We report calculated electron affinity, mean nearest-neighbour distance, surface energy and ionisation energy for 9 films with (11-20) faces that contain antimony. Calculations used PBE in GPAW.

```
crystal,crystal structure,film,electron affinity (eV),mean nearest-neighbour distance (Å),surface energy (J/m²),ionisation energy (eV)
GaAlSb2(11-20),R3m,6.6 Å,4.659,2.68,0.5,4.76
B2SbP(11-20),P3m1,3.5 Å,4.355,1.94,0.7,5.13
In2SbP(11-20),P3m1,6.7 Å,4.284,2.63,0.4,5.02
Al2InSb3(11-20),P3m1,9.0 Å,3.937,2.71,0.4,4.79
AlGa2Sb2As(11-20),P3m1,8.6 Å,3.934,2.58,0.5,4.79
InAlSb2(11-20),P3m1,9.1 Å,3.853,2.72,0.4,4.90
GaSb(11-20),wurtzite,4.4 Å,3.756,2.63,0.3,5.11
Ga2InSbAs2(11-20),P3m1,4.3 Å,3.751,2.52,0.4,5.06
Ga2SbAs(11-20),P3m1,4.2 Å,3.725,2.49,0.3,5.27
```

The largest electron affinity is found for GaAlSb2(11-20), the smallest electron affinity for Ga2SbAs(11-20). In most cases the surface energy is higher where the electron affinity is larger. For In2SbP(11-20) and AlGa2Sb2As(11-20) the trend does not hold: In2SbP(11-20) has the larger electron affinity (4.284 eV, 3.934 eV for AlGa2Sb2As(11-20)), and its surface energy of 0.4 J/m² is lower than the 0.5 J/m² of AlGa2Sb2As(11-20). Averaged over the 3 crystals that contain arsenic, the electron affinity is 3.803 eV. The other crystals average 4.141 eV.